# Calculated maximum atomic spin moment and change in volume per atom for a set of point defects in crystals that contain tantalum

For 7 point defects in crystals that contain tantalum, the maximum atomic spin moment and change in volume per atom given here were obtained from calculations with PBE+D3(BJ), performed in the unnamed code.

```
crystal,crystal structure,defect,max. spin moment of an atom (μB),change in volume (%)
TaMo3S8,P-6m2,"Fe-doped, cell of 36 atoms",1.139,-0.840
TaSe2,P6_3/mmc,"V-doped, cell of 24 atoms",1.091,-1.041
TaMoTeS3,P3m1,"V-doped, cell of 24 atoms",0.790,-1.264
TaNb3Se4S4,P3m1,"V-doped, cell of 36 atoms",0.906,-0.615
TaW2MoS8,Pmm2,"Fe-doped, cell of 48 atoms",0.804,-0.792
Ta2NiS5,Cmcm,12.5% La,0.030,3.498
TaWSe3S,P3m1,"V-doped, cell of 24 atoms",0.903,-1.176
```

The values of the maximum atomic spin moment span the interval between 0.030 μB, found for Ta2NiS5 with 12.5% La, and 1.139 μB, found for Fe-doped TaMo3S8. No evident connection between the change in volume per atom and the maximum atomic spin moment can be discerned in these data.